The table lists minimum direct gaps for 11 crystals that contain arsenic, calculated at the HSE06@PBE level with GPAW. Structures were relaxed beforehand with PBEsol. Mean atomic masses are taken from the formulas rather than computed.

```
crystal     structure  mean atomic mass (u)  minimum direct gap (eV)
NaSnAs         P6_3mc                  72.2                      1.1
CsSr2AsCl2      P-6m2                  75.7                      1.2
AlInAs2          P3m1                  72.9                      1.2
Ga2In2AsP3       Pmm2                  67.1                      1.3
AlB2As3          Imm2                  45.6                      1.5
NaAsSe2          R-3m                  64.0                      1.9
AlGa2As2P          C2                  57.9                      2.1
Al3As2P         I-4m2                  43.6                      2.5
Li6BiAsO8          P2                  28.3                      3.6
K3As5O9          P31m                  37.4                      4.1
SrAs2O6         P-31m                  37.1                      5.6
```

Extremes of minimum direct gap: SrAs2O6 at 5.6 eV and NaSnAs at 1.1 eV. Mean atomic mass and minimum direct gap tend to move in opposite directions across the table. Compared with NaSnAs, CsSr2AsCl2 has a higher mean atomic mass, 75.7 u against 72.2 u, but a larger minimum direct gap, 1.2 eV against 1.1 eV. Crystals that contain oxygen (3 in total) average 4.4 eV in minimum direct gap, the others 1.6 eV.